Using CP2K at the PBEsol level, we obtain the density of states near the Fermi level and volume per atom of 8 crystals that contain tellurium, listed in the table. The formula fixes the mean atomic mass, so this column is not a calculated result.

```
crystal	structure	DOS within 0.2 eV of the Fermi level (states/eV per atom)	volume per atom (Å³)	mean atomic mass (u)
Sc6NiTe2	P-62m	1.3	21.1	65
Sc6FeTe2	P-62m	1.1	21.0	65
ScCoTeSe	P3m1	0.9	18.9	78
TiTe	NiAs type	0.7	21.0	88
CrCdTe2	R3m	0.5	32.3	105
CuGeTeSe	P4/mmm	0.5	21.2	86
PtTeSe	P3m1	0.3	22.2	134
ZnTe	NiAs type	0.3	23.5	96
```

CrCdTe2 has the largest volume per atom in the table (32.3 Å³), and ScCoTeSe has the smallest volume per atom (18.9 Å³). Crystals with a larger volume per atom mostly have a higher mean atomic mass as well. A case that does not fit is the comparison of Sc6NiTe2 (volume per atom 21.1 Å³, mean atomic mass 65 u) with ScCoTeSe (volume per atom 18.9 Å³, mean atomic mass 78 u), where the larger volume per atom is accompanied by a lower mean atomic mass. The 3 crystals that contain scandium have a mean volume per atom of 20.3 Å³, and the others have one of 24.0 Å³.